### Computed band gaps of crystals of space group I-4

We calculated the band gaps of 8 crystals of space group I-4. The method was PBEsol, and the program was CP2K. The results are in the table. The crystal structures had been relaxed with PBE before these calculations. The mean atomic mass came from the formula alone, not from the calculations. Band gaps from PBEsol are usually smaller than measured ones.

| crystal | band gap (eV) | mean atomic mass (u) |
|---|---|---|
| AlGa4As5 | 0.3 | 68.0 |
| SiGe5N8 | 1.9 | 35.9 |
| SrZrTiPbO6 | 2.4 | 53.0 |
| ZrTiSi2O8 | 2.4 | 26.9 |
| ScZrTiTaO8 | 2.7 | 41.1 |
| LuTaSi2O8 | 3.3 | 45.0 |
| SrCaWMoO8 | 3.6 | 44.6 |
| BaSrZrHfO6 | 3.6 | 59.1 |

The 3 crystals that contain strontium had a mean band gap of 3.2 eV. The others averaged 2.1 eV. Knowing the mean atomic mass did not help to predict the band gap here. The two were not clearly related.